### Young's modulus, Poisson's ratio and band gap of crystals that contain strontium

The table below lists the Young's modulus, Poisson's ratio and band gap of 6 crystals that contain strontium, calculated with LDA in VASP.

```
crystal,structure,Young's modulus (GPa),Poisson's ratio,band gap (eV)
SrHg,CsCl type,50,0.287,0.0
SrCaTe2,P4/mmm,63,0.248,1.3
SrAgAs,P6_3/mmc,95,0.246,0.0
SrO,NiAs type,134,0.277,2.9
Sr2ZrSnO6,Fm-3m,244,0.268,4.4
BaSrTiSnO6,Pmmm,270,0.253,2.8
```

For the 3 entries that contain oxygen, the band gap averages 3.4 eV. For all other entries it averages 0.4 eV. A larger band gap mostly goes with a higher Young's modulus in this table. An exception: SrCaTe2 has a larger band gap than SrAgAs (1.3 eV and 0.0 eV), but the Young's modulus of SrCaTe2, 63 GPa, is lower than that of SrAgAs, 95 GPa.